This table lists the electron affinity, minimum direct gap, surface energy and ionisation energy of 8 films that contain titanium. We calculate all values with LDA in Quantum ESPRESSO.

```
crystal	crystal structure	film	electron affinity (eV)	minimum direct gap (eV)	surface energy (J/m²)	ionisation energy (eV)
Sc2TiSiO7(010)	Cm	12.9 Å	2.72	3.86	1.5	6.56
HfTiO4(100)	P-42_1m	4.7 Å	4.39	3.73	1.3	8.11
Sr2ZrTiO6(100)	I4/m	8.3 Å	3.38	3.02	1.3	6.40
ZrTiO4(100)	I-4m2	5.8 Å	4.32	2.82	1.0	6.92
MgTi2O5(001)	Cmcm	14.8 Å	4.07	2.66	1.6	6.35
SrTiO3(100)	I4/mcm	10.9 Å	4.06	2.59	1.3	6.64
Hf3TiO8(010)	Immm	10.0 Å	5.29	2.28	1.4	7.51
TiO2(110)	I4_1/amd	6.6 Å	4.59	2.19	1.6	6.78
```

The table's highest ionisation energy belongs to HfTiO4(100) (8.11 eV), its lowest to MgTi2O5(001) (6.35 eV). A larger electron affinity generally goes with a higher ionisation energy in this table. MgTi2O5(001) breaks the pattern relative to Sc2TiSiO7(010). Its electron affinity is larger (4.07 eV against 2.72 eV), while its ionisation energy is lower (6.35 eV against 6.56 eV).